### Calculated mean nearest-neighbour distance and density for crystals that contain germanium

None of the numbers in this table were measured. They are the mean nearest-neighbour distance and density of 12 crystals that contain germanium, computed with SevenNet-0 in SevenNet 0.13.0. The mean atomic mass in the table is not a result of the calculations. It follows directly from the chemical formula.

| crystal | structure | mean nearest-neighbour distance (Å) | mean atomic mass (u) | density (g/cm³) |
|---|---|---|---|---|
| SiGe | P6_3mc | 2.4101 | 50.4 | 3.81 |
| Si2Ge | Cm | 2.3930 | 42.9 | 3.31 |
| Ge3Te2Se | I4/mmm | 2.8719 | 92.0 | 5.91 |
| NbGeO3 | Amm2 | 1.9305 | 42.7 | 5.08 |
| Si5Ge3 | Pmm2 | 2.3928 | 44.8 | 3.46 |
| Mn2FeGe | Ama2 | 2.4474 | 59.6 | 8.39 |
| BaGeO3 | P6_3/mmc | 2.1438 | 51.6 | 5.77 |
| Co2SiGe | P2_1/m | 2.3344 | 54.6 | 7.33 |
| Si4GeSnC2 | Pm | 1.9483 | 41.0 | 4.21 |
| Hf3GeO8 | Cm | 1.9935 | 61.3 | 7.59 |
| W2MoSi4Ge2 | Fmm2 | 2.6251 | 80.1 | 9.31 |
| MnCo2Ge | Heusler | 2.4830 | 61.4 | 8.65 |

Of all the crystals in the table, Ge3Te2Se has the largest mean nearest-neighbour distance, at 2.8719 Å, and NbGeO3 has the smallest, at 1.9305 Å. Crystals with a higher mean atomic mass tend to have a larger mean nearest-neighbour distance as well. Compare Hf3GeO8 and SiGe: the mean atomic mass is higher for Hf3GeO8 (61.3 u, against 50.4 u), while the mean nearest-neighbour distance is smaller (1.9935 Å, against 2.4101 Å). The tendency does not hold for BaGeO3 and Si2Ge either. Here BaGeO3 is the crystal with the higher mean atomic mass, 51.6 u as opposed to 42.9 u, while its mean nearest-neighbour distance (2.1438 Å) is smaller than that of Si2Ge (2.3930 Å). Compare Hf3GeO8 and MnCo2Ge. Their mean atomic mass hardly differs, at 61.3 u and 61.4 u, while their mean nearest-neighbour distance is clearly apart, at 1.9935 Å and 2.4830 Å.